Table of minimum direct gap, volume per atom and lattice parameter c for crystals with the wurtzite structure

Below are the minimum direct gap, volume per atom and lattice parameter c of 10 crystals with the wurtzite structure. The calculations used PBE+D3 as implemented in GPAW. Unlike the other columns, the mean atomic mass is fixed by the formula alone.

| crystal | mean atomic mass (u) | minimum direct gap (eV) | volume per atom (Å³) | c (Å) |
|---|---|---|---|---|
| ZnO | 40.7 | 0.753 | 12.2 | 5.27 |
| AlSb | 74.4 | 0.999 | 29.5 | 7.18 |
| ZnTe | 96.5 | 1.309 | 28.3 | 7.08 |
| GaP | 50.3 | 1.327 | 20.9 | 6.40 |
| ZnSe | 72.2 | 1.361 | 22.7 | 6.56 |
| AlAs | 51.0 | 1.741 | 23.2 | 6.62 |
| ZnS | 48.7 | 2.226 | 19.5 | 6.24 |
| AlN | 20.5 | 4.126 | 10.6 | 5.01 |
| LiCl | 21.2 | 6.051 | 20.2 | 6.20 |
| BN | 12.4 | 8.291 | 5.9 | 4.21 |

Crystals with a larger lattice parameter c mostly have a larger volume per atom as well. The tendency does not hold for ZnS and LiCl. Although ZnS has a larger lattice parameter c (6.24 Å against 6.20 Å), its volume per atom of 19.5 Å³ is smaller than the 20.2 Å³ of LiCl.